Listed below are 8 crystals that contain chlorine together with their net spin moment per atom and band gap, as calculated in GPAW at the r2SCAN level. The column of mean atomic masses needs no calculation, since it comes straight from the formula.

```json
[
  {"crystal": "MnClF (half-Heusler)", "net moment per atom (μB)": 1.667, "band gap (eV)": 3.5, "mean atomic mass (u)": 36.5},
  {"crystal": "MnH4BrClO2 (Cm)", "net moment per atom (μB)": 0.556, "band gap (eV)": 3.0, "mean atomic mass (u)": 22.9},
  {"crystal": "Li6VBr2Cl6 (Fm-3m)", "net moment per atom (μB)": 0.200, "band gap (eV)": 2.6, "mean atomic mass (u)": 31.0},
  {"crystal": "Li6VCl8 (Fm-3m)", "net moment per atom (μB)": 0.200, "band gap (eV)": 2.6, "mean atomic mass (u)": 25.1},
  {"crystal": "LiGaNiCl6 (P-31c)", "net moment per atom (μB)": 0.222, "band gap (eV)": 1.9, "mean atomic mass (u)": 38.7},
  {"crystal": "K3NaFeCl6 (R-3m)", "net moment per atom (μB)": 0.364, "band gap (eV)": 0.8, "mean atomic mass (u)": 37.2},
  {"crystal": "CsCoCl3 (P6_3/mmc)", "net moment per atom (μB)": 0.600, "band gap (eV)": 0.7, "mean atomic mass (u)": 59.6},
  {"crystal": "CuClF (half-Heusler)", "net moment per atom (μB)": 0.333, "band gap (eV)": 0.0, "mean atomic mass (u)": 39.3}
]
```

The largest band gap in the table belongs to MnClF, at 3.5 eV, and the smallest to CuClF, at 0.0 eV. As a general trend, a crystal with a larger band gap tends to have a lower mean atomic mass. One case running against this is MnClF, whose band gap (3.5 eV) exceeds that of Li6VCl8 (2.6 eV) while its mean atomic mass (36.5 u) is higher than that of Li6VCl8 (25.1 u).